We look at 11 crystals that contain bromine in this table. The columns hold the density and band gap. Every value was calculated with CP2K 2026.2 using PBE.

| crystal | density (g/cm³) | band gap (eV) |
|---|---|---|
| Rb2SrPbBr6 (P2_1/c) | 3.91 | 2.6 |
| La3GaBr3 (Pm-3m) | 5.15 | 0.0 |
| K2SnPbBr6 (P4/mmm) | 3.48 | 1.0 |
| CsRbPtBr3Cl3 (R3m) | 4.10 | 1.6 |
| Cs2Pb2I3Br3 (Pmmm) | 4.43 | 1.4 |
| CsAuBr3 (C2/m) | 5.07 | 0.7 |
| CsTlBr3 (Fm-3m) | 4.56 | 0.4 |
| K4Br3Cl (Pm-3m) | 2.46 | 4.4 |
| LaGaBi2Br3 (P4/mmm) | 5.82 | 0.0 |
| Cs2Sn4Br5Cl5 (Cm) | 3.76 | 2.9 |
| Rb2SnBr6 (Fm-3m) | 3.81 | 1.0 |

Now compare density and band gap. Crystals with a higher density mostly have a smaller band gap. This is a tendency, not a strict rule. Here is a case that breaks the rule. Rb2SrPbBr6 has a density of 3.91 g/cm³, K2SnPbBr6 one of 3.48 g/cm³. So the density is higher for Rb2SrPbBr6. Its band gap is 2.6 eV, though, and that is larger than 1.0 eV for K2SnPbBr6.

Look also at CsRbPtBr3Cl3 and Rb2SnBr6. Here CsRbPtBr3Cl3 has the higher density of the two, with 4.10 g/cm³ against 3.81 g/cm³. Still, its band gap of 1.6 eV is larger than the 1.0 eV found for Rb2SnBr6. Compare Cs2Sn4Br5Cl5 and Rb2SnBr6. Their density is nearly the same: 3.76 g/cm³ and 3.81 g/cm³. Their band gap is clearly not: 2.9 eV and 1.0 eV.